### Crystals of space group Fmm2: band gap and formation energy

Using VASP with r2SCAN, the band gap and formation energy were calculated for 12 crystals of space group Fmm2. The table shows the results.

| crystal | band gap (eV) | formation energy (eV/atom) |
|---|---|---|
| Ti2AlNiCu12 | 0.00 | -0.05 |
| TaW3Mo | 0.00 | -0.05 |
| W3Si4Ge2 | 0.00 | -0.14 |
| Al3NiCu2 | 0.00 | -0.14 |
| Co3Ir5Mo8 | 0.00 | -0.14 |
| Cu2HgGeTe2S2 | 0.00 | -0.22 |
| Pb2SeS3 | 0.18 | -0.41 |
| Cu2HgSiSe2S2 | 0.54 | -0.42 |
| Zr3HfGa2 | 0.00 | -0.52 |
| Na2HgSnTe2S2 | 0.23 | -0.63 |
| Rb2Pt3Se2S2 | 1.41 | -0.83 |
| HfSi3O8 | 5.43 | -3.15 |

A larger band gap mostly goes with a lower formation energy in this table. Pb2SeS3 goes against this tendency. Its band gap is larger than that of Zr3HfGa2 (0.18 eV against 0.00 eV), yet its formation energy, -0.41 eV/atom, is higher than the -0.52 eV/atom of Zr3HfGa2. Averaged over the 3 crystals that contain silicon, the formation energy is -1.24 eV/atom, compared with -0.33 eV/atom for the rest.